Results for crystals that contain manganese: minimum optical phonon frequency and Poisson's ratio

For 11 crystals that contain manganese, the table shows minimum optical phonon frequency and Poisson's ratio. These are results of MACE-MPA-0 calculations run in MACE.

```
crystal,structure,min. optical phonon at Γ (cm⁻¹),Poisson's ratio
Mn2Ni4PdPt,Pmmm,103.50,0.294
CsMn2B2,I4/mmm,37.99,0.230
Mn2FePd4Pt,Pmm2,88.77,0.316
Mn2Co2SiGe,P-6m2,-65.70,0.290
MnFeNi3Pt3,P-4m2,90.43,0.310
MnAlNiSi,F-43m,194.73,0.310
Mn2CdFe4Pb,R-3m,56.84,0.389
MnCo2Si,Heusler,230.11,0.271
Mn3FeRu12,Im-3m,96.20,0.253
Mn2ZnIn8Cu,P422,45.94,0.325
MnFeNiCu,Pmmm,176.61,0.283
```

At the top of the range in minimum optical phonon frequency stands MnCo2Si, with 230.11 cm⁻¹. At the bottom stands Mn2Co2SiGe, with −65.70 cm⁻¹. Knowing the minimum optical phonon frequency of a crystal in this table says little about its Poisson's ratio. Any negative value among the phonon frequencies marks an imaginary mode, and so an unstable structure in this form.